**Results for crystals of two elements: Debye temperature, elastic constant C11 and formation energy**

This report covers 7 crystals of two elements. For each of them I calculated the Debye temperature, elastic constant C11 and formation energy with PET-OMat-S in UPET 0.3.1, and the table gives the values.

```
crystal,structure,elastic Debye temperature (K),C11 (GPa),formation energy (eV/atom)
NiAu4,Im-3m,172,125.67,0.2544
Tl2Te5,I4/m,125,29.01,-0.0535
Ga12W,Im-3,232,77.40,0.0266
WMo,CsCl type,400,474.50,-0.0139
TiAl,P4/mmm,527,181.25,-0.4130
LiMg,CsCl type,423,33.93,-0.0635
GaN,zinc blende,614,252.91,-0.5160
```

The formation energy ranges from −0.5160 eV/atom for GaN to 0.2544 eV/atom for NiAu4. On the whole, a lower formation energy is mostly found in the crystals whose Debye temperature is higher. I note an exception in Ga12W compared with Tl2Te5: its Debye temperature is higher (232 K versus 125 K), while its formation energy is higher (0.0266 eV/atom versus −0.0535 eV/atom).